# The substitution energy, change in volume per atom and distance to the site's neighbours of point defects in crystals that contain boron

Using UPET 0.3.1 with PET-MAD-S 1.6, the substitution energy, change in volume per atom and distance to the site's neighbours were calculated for each of 9 point defects in crystals that contain boron, and the table records the results.

```
crystal     crystal structure                      defect  substitution energy (eV)  change in volume (%)  mean distance to neighbours (Å)
Li3Zr2Ir3B                R3m   S-doped, cell of 36 atoms                       0.1                 1.203                             2.29
KBe2BO3F2                 R32  Ba-doped, cell of 36 atoms                      −1.3                 1.633                             2.71
YB2                    P6/mmm  Hf-doped, cell of 24 atoms                      −1.1                −2.909                             2.63
Al2GaBP4                 Pmm2  Ge-doped, cell of 32 atoms                      −0.7                 2.820                             2.40
AlMoB                    Cmcm  Pb-doped, cell of 30 atoms                       3.2                 2.751                             2.55
AlInB2P4                  R3m  Zn-doped, cell of 32 atoms                      −0.2                 3.224                             2.32
K3Nb3B2O12               P31m  Ba-doped, cell of 40 atoms                      −2.4                −0.221                             3.05
WB2                  P6_3/mmc   C-doped, cell of 48 atoms                       2.7                −0.218                             1.68
ScB2                   P6/mmm  Mo-doped, cell of 54 atoms                       0.3                −1.377                             2.50
```

The highest substitution energy in the table belonged to Pb-doped AlMoB, at 3.2 eV, while Ba-doped K3Nb3B2O12 had the lowest substitution energy, at −2.4 eV. Crystals with a higher substitution energy mostly had a smaller distance to the site's neighbours, though the tendency was not strict. For Pb-doped AlMoB compared with S-doped Li3Zr2Ir3B, the tendency was reversed. The substitution energy was 3.2 eV against 0.1 eV, while the distance to the site's neighbours was 2.55 Å against 2.29 Å, so Pb-doped AlMoB had the higher substitution energy and still the larger distance to the site's neighbours. Likewise, Mo-doped ScB2 did not follow the pattern. Its substitution energy was 0.3 eV, higher than the −0.2 eV of Zn-doped AlInB2P4, while its distance to the site's neighbours was 2.50 Å and thus larger than the 2.32 Å found for Zn-doped AlInB2P4. All defects were taken as neutral. Their energies referred to atoms exchanged with the pure elements.